# Table of maximum atomic spin moment and gap between filled and empty levels for point defects in crystals that contain cadmium

The table lists 11 point defects in crystals that contain cadmium with their maximum atomic spin moment and gap between filled and empty levels. We calculate all values with HSE06@PBE in GPAW. The crystal structures come from an earlier relaxation with PBEsol.

| crystal | crystal structure | defect | max. spin moment of an atom (μB) | gap between filled and empty levels (eV) |
|---|---|---|---|---|
| CdF2 | I4/mmm | 4.17% O, −1.2% biaxial strain in the (001) plane | 0.440 | 2.5 |
| CsCdBr3 | P6_3/mmc | Au-doped, cell of 30 atoms | 0.355 | 1.3 |
| MgCdSn2O6 | R3 | 16.7% N | 0.272 | 1.6 |
| CdSe2 | Pa-3 | I-doped, cell of 24 atoms | 0.261 | 0.9 |
| Zn4CdSe4S | R3m | Sb-doped, cell of 30 atoms | 0.229 | 0.9 |
| Zn3CdSeS3 | R3m | Sb-doped, cell of 32 atoms | 0.227 | 0.8 |
| Ga2CdS4 | I-4 | Sb-doped, cell of 35 atoms | 0.227 | 0.9 |
| Na2CdCl4 | Pbam | Cl interstitial, cell of 29 atoms | 0.222 | 0.3 |
| K2CdSe2O6 | R-3m | 12.5% Sr | 0.215 | 1.3 |
| MgZn2CdO4 | Pm | N-doped, cell of 32 atoms | 0.208 | 1.6 |
| ZnCdC4S4N4 | I-4 | N-on-S antisite, cell of 28 atoms | 0.192 | 1.8 |

The gap between filled and empty levels neither rises nor falls in any clear way with the maximum atomic spin moment here. The N-on-S antisite in ZnCdC4S4N4 shows the smallest maximum atomic spin moment, 0.192 μB. CdF2 with 4.17% O shows the largest, 0.440 μB. The mean maximum atomic spin moment is 0.214 μB for the 4 crystals that contain zinc and 0.285 μB for all others.